Below are 8 crystals of space group C222 that contain phosphorus. For each, the lattice parameter c, transverse speed of sound and estimated Vickers hardness were calculated with GFN1-xTB, using tblite.

| crystal | c (Å) | transverse speed of sound (km/s) | estimated Vickers hardness (GPa) |
|---|---|---|---|
| B6SbAsP4 | 4.69 | 5.414 | 18 |
| Al6P5N | 5.42 | 3.973 | 5 |
| Al5InP6 | 5.63 | 3.534 | 5 |
| Al2Ga4As5P | 5.69 | 2.617 | 5 |
| Al4Ga2SbAs4P | 5.68 | 2.546 | 4 |
| In6AsP5 | 5.99 | 2.231 | 4 |
| In3AsP2 | 6.00 | 2.066 | 3 |
| In3As2P | 6.04 | 1.779 | 3 |

At the top of the range lies In3As2P, with a lattice parameter c of 6.04 Å. At the bottom lies B6SbAsP4, with 4.69 Å. The lattice parameter c and the transverse speed of sound tend to move in opposite directions. Where the lattice parameter c is larger, the transverse speed of sound is mostly lower. Al2Ga4As5P is an exception. Its lattice parameter c is larger than that of Al4Ga2SbAs4P (5.69 Å against 5.68 Å). Yet its transverse speed of sound, 2.617 km/s, is higher than that of Al4Ga2SbAs4P, 2.546 km/s. The 4 crystals that contain indium have a mean lattice parameter c of 5.92 Å. For the others, the mean is 5.37 Å.